## Computed density of states near the Fermi level and lattice parameter a of crystals of space group P6_3mc

For 7 crystals of space group P6_3mc, the table gives the density of states near the Fermi level and lattice parameter a, as calculated with HSE06 in the unnamed code.

```
crystal,DOS within 0.2 eV of the Fermi level (states/eV per atom),a (Å)
TaNiGe,0.17,4.095
HfNiGe,0.18,4.072
ZrNiGe,0.20,4.085
NbNiGe,0.20,4.094
ZrTaAlC,0.26,3.171
TiTaAlC,0.27,3.048
TaAlMoC,0.32,3.052
```

TaAlMoC has the highest density of states near the Fermi level in the table, 0.32 states/eV per atom, and TaNiGe the lowest, 0.17 states/eV per atom. The density of states near the Fermi level tends to be lower where the lattice parameter a is larger. NbNiGe and HfNiGe go against this. NbNiGe has the larger lattice parameter a (4.094 Å against 4.072 Å), yet its density of states near the Fermi level is higher: 0.20 states/eV per atom against 0.18 states/eV per atom. For the 4 crystals that contain germanium, the density of states near the Fermi level averages 0.19 states/eV per atom. For the remaining crystals it averages 0.28 states/eV per atom.

These calculations do not show whether all of these crystals can be made. Some of them exist only on paper.